This log entry collects the defect formation energy, maximum gap near the Fermi level, outward shift of the neighbours and maximum shift of a host atom of 10 point defects in crystals that contain tin, calculated at the r2SCAN level in VASP.

\begin{tabular}{lrrrrrr}
\hline
crystal & crystal structure & defect & defect formation energy (eV) & max. gap near the Fermi level (eV) & mean outward shift of neighbours (Å) & max. shift of a host atom (Å) \\
\hline
ZrSnSe2S2 & P-4 & Se-on-Sn antisite (next to 4 Se), cell of 24 atoms & 2.6 & 1.111 & -0.023 & 0.027 \\
Si5SnC6 & P31m & C vacancy (site 2 of 3), cell of 35 atoms & 5.5 & 1.570 & 0.025 & 0.031 \\
Mg2Sn3O8 & P6\_3mc & O vacancy (next to 3 Sn), cell of 25 atoms & 4.4 & 1.669 & -0.052 & 0.085 \\
Zn4GeSnO8 & F-43m & Zn vacancy, cell of 27 atoms & 6.2 & 1.441 & 0.120 & 0.192 \\
Cs2SnI6 & Fm-3m & I vacancy, cell of 35 atoms & 0.9 & 1.921 & 0.269 & 0.269 \\
GeSn3O8 & Immm & Sn vacancy (site 2 of 2), cell of 23 atoms & 12.1 & 0.711 & 0.085 & 0.368 \\
Sn4Se3S5 & R3m & Se vacancy, cell of 23 atoms & 1.7 & 0.234 & 0.053 & 0.608 \\
Si14GeSn & P-42m & Si vacancy (site 3 of 5), cell of 31 atoms & 3.0 & 0.813 & 0.847 & 0.853 \\
Ge4SnTe3Se2 & Cm & Te vacancy (site 1 of 3), cell of 29 atoms & 2.4 & 0.371 & -0.295 & 1.131 \\
Sn2SeS3 & Imm2 & Sn vacancy (next to 4 S and 2 Se), cell of 23 atoms & 4.0 & 0.390 & 0.042 & 1.225 \\
\hline
\end{tabular}

The largest maximum shift of a host atom in the table belongs to the Sn vacancy in Sn2SeS3 (1.225 Å), the smallest maximum shift of a host atom to the Se-on-Sn antisite in ZrSnSe2S2 (0.027 Å). Sorting by maximum gap near the Fermi level roughly reverses the order by maximum shift of a host atom, with a larger maximum gap near the Fermi level usually meaning a smaller maximum shift of a host atom.

Not every pair follows the tendency. The maximum gap near the Fermi level of the I vacancy in Cs2SnI6 is larger than that of the Se-on-Sn antisite in ZrSnSe2S2 (1.921 eV versus 1.111 eV), while its maximum shift of a host atom of 0.269 Å is larger than the 0.027 Å of the Se-on-Sn antisite in ZrSnSe2S2. Averaged over the 4 crystals that contain selenium, the maximum shift of a host atom is 0.748 Å. The remaining crystals average 0.300 Å.

The defects are neutral, and their energies are for atoms exchanged with the pure elements.